Young's modulus, elastic constant C44, Poisson's ratio and lattice parameter a of crystals of the CsCl type

Here we collect 7 crystals of the CsCl type together with their Young's modulus, elastic constant C44, Poisson's ratio and lattice parameter a. Every value was calculated with PBE, using CP2K.

\begin{tabular}{lrrrr}
\hline
crystal & Young's modulus (GPa) & C44 (GPa) & Poisson's ratio & a (Å) \\
\hline
CoGe & 107.9 & 28.1 & 0.38 & 2.9383 \\
CuRu & 162.5 & 164.8 & 0.37 & 2.9657 \\
CuPd & 122.3 & 90.8 & 0.37 & 3.0247 \\
TiZn & 115.1 & 93.7 & 0.32 & 3.1491 \\
NbMo & 216.3 & 61.0 & 0.33 & 3.2366 \\
ScCu & 105.4 & 46.4 & 0.30 & 3.2603 \\
ScGa & 81.6 & 64.1 & 0.32 & 3.3610 \\
\hline
\end{tabular}

The lattice parameter a and the Poisson's ratio tend to move in opposite directions: crystals with a larger lattice parameter a usually have a lower Poisson's ratio. NbMo and TiZn go against this. Although NbMo has the larger lattice parameter a of the two (3.2366 Å and 3.1491 Å), its Poisson's ratio of 0.33 is higher than the 0.32 of TiZn. The lattice parameter a is largest for ScGa, at 3.3610 Å, and smallest for CoGe, at 2.9383 Å.